The band gap and electron affinity of 12 films with (110) faces were calculated with PBE by means of GPAW 26.7.0. The values are reported in the table below.

| crystal | crystal structure | film | band gap (eV) | electron affinity (eV) |
|---|---|---|---|---|
| InN(110) | zinc blende | 14.3 Å | 0.30 | 4.9 |
| Zn2CdO3(110) | – | 10 Å, Cd at the surface | 0.36 | 4.9 |
| VCrO4(110) | I4_1md | 4.6 Å | 0.39 | 5.5 |
| MgCdO2(110) | P4/mmm | 6.9 Å | 0.44 | 3.8 |
| In2SbAs(110) | – | 9 Å, Sb at the surface | 0.57 | 3.9 |
| AlSb(110) | zinc blende | 15.4 Å | 0.61 | 4.2 |
| Mg2ZnCdO4(110) | P4mm | 11.1 Å | 0.92 | 3.8 |
| CdSe(110) | zinc blende | 10.9 Å | 1.21 | 4.5 |
| GaP(110) | zinc blende | 7.8 Å | 1.35 | 4.0 |
| Cd3Se2S(110) | Cmc2_1 | 8.5 Å | 1.60 | 4.3 |
| CsH(110) | CsCl type | 13.6 Å | 2.07 | 0.8 |
| ZrSiO4(110) | I4_1/amd | 7.1 Å | 4.09 | 3.7 |

The band gap and the electron affinity are broadly related in the opposite sense, a larger band gap usually going with a smaller electron affinity. The tendency does not hold for Cd3Se2S(110) and MgCdO2(110). Here Cd3Se2S(110) has the larger band gap (1.60 eV, against 0.44 eV for MgCdO2(110)), but its electron affinity, 4.3 eV, is larger than the 3.8 eV found for MgCdO2(110).